The following table gives calculated values for 14 crystals that contain nickel: the density of states near the Fermi level and Fermi velocity, obtained with WC in SIESTA. The crystal structures were relaxed beforehand with PBEsol. Of the listed quantities, the mean atomic mass is the one that does not depend on the calculations, since the formula determines it.

```json
[
  {"crystal": "Al3Ni", "structure": "I4/mmm", "mean atomic mass (u)": 34.9, "DOS within 0.2 eV of the Fermi level (states/eV per atom)": 0.497, "mean Fermi velocity (×10⁵ m/s)": 6.8},
  {"crystal": "Al3Ni", "structure": "C2/m", "mean atomic mass (u)": 34.9, "DOS within 0.2 eV of the Fermi level (states/eV per atom)": 0.466, "mean Fermi velocity (×10⁵ m/s)": 6.6},
  {"crystal": "NiP", "structure": "Cmcm", "mean atomic mass (u)": 44.8, "DOS within 0.2 eV of the Fermi level (states/eV per atom)": 0.415, "mean Fermi velocity (×10⁵ m/s)": 6.6},
  {"crystal": "NiTe2", "structure": "CdI2 type", "mean atomic mass (u)": 104.6, "DOS within 0.2 eV of the Fermi level (states/eV per atom)": 0.526, "mean Fermi velocity (×10⁵ m/s)": 6.0},
  {"crystal": "NiPtSi2", "structure": "P4mm", "mean atomic mass (u)": 77.5, "DOS within 0.2 eV of the Fermi level (states/eV per atom)": 0.249, "mean Fermi velocity (×10⁵ m/s)": 5.8},
  {"crystal": "FeNi", "structure": "P4/mmm", "mean atomic mass (u)": 57.3, "DOS within 0.2 eV of the Fermi level (states/eV per atom)": 0.602, "mean Fermi velocity (×10⁵ m/s)": 4.7},
  {"crystal": "MnNi2Sn", "structure": "Heusler", "mean atomic mass (u)": 72.8, "DOS within 0.2 eV of the Fermi level (states/eV per atom)": 0.628, "mean Fermi velocity (×10⁵ m/s)": 4.6},
  {"crystal": "NiB", "structure": "NiAs type", "mean atomic mass (u)": 34.8, "DOS within 0.2 eV of the Fermi level (states/eV per atom)": 0.563, "mean Fermi velocity (×10⁵ m/s)": 3.8},
  {"crystal": "CoNi", "structure": "R-3m", "mean atomic mass (u)": 58.8, "DOS within 0.2 eV of the Fermi level (states/eV per atom)": 1.071, "mean Fermi velocity (×10⁵ m/s)": 3.5},
  {"crystal": "MnNi", "structure": "CsCl type", "mean atomic mass (u)": 56.8, "DOS within 0.2 eV of the Fermi level (states/eV per atom)": 0.752, "mean Fermi velocity (×10⁵ m/s)": 3.3},
  {"crystal": "NiPt2Ru", "structure": "P4/mmm", "mean atomic mass (u)": 137.5, "DOS within 0.2 eV of the Fermi level (states/eV per atom)": 1.552, "mean Fermi velocity (×10⁵ m/s)": 3.0},
  {"crystal": "FeNi3", "structure": "R-3m", "mean atomic mass (u)": 58.0, "DOS within 0.2 eV of the Fermi level (states/eV per atom)": 1.159, "mean Fermi velocity (×10⁵ m/s)": 2.8},
  {"crystal": "FeNi", "structure": "CsCl type", "mean atomic mass (u)": 57.3, "DOS within 0.2 eV of the Fermi level (states/eV per atom)": 1.537, "mean Fermi velocity (×10⁵ m/s)": 2.5},
  {"crystal": "Fe2CoNi", "structure": "P4/mmm", "mean atomic mass (u)": 57.3, "DOS within 0.2 eV of the Fermi level (states/eV per atom)": 1.156, "mean Fermi velocity (×10⁵ m/s)": 2.4}
]
```

There is a general trend in the table. When the Fermi velocity is higher, the density of states near the Fermi level is in most cases lower. The trend does not hold for Al3Ni (I4/mmm) and NiPtSi2. Although Al3Ni (I4/mmm) has the higher Fermi velocity, 6.8 ×10⁵ m/s compared with 5.8 ×10⁵ m/s, its density of states near the Fermi level of 0.497 states/eV per atom is higher than that of NiPtSi2, 0.249 states/eV per atom. Likewise, the tendency does not hold for NiPt2Ru and Fe2CoNi. NiPt2Ru has the higher Fermi velocity of the two (3.0 ×10⁵ m/s, while Fe2CoNi has 2.4 ×10⁵ m/s), and yet its density of states near the Fermi level (1.552 states/eV per atom) is higher than that of Fe2CoNi (1.156 states/eV per atom).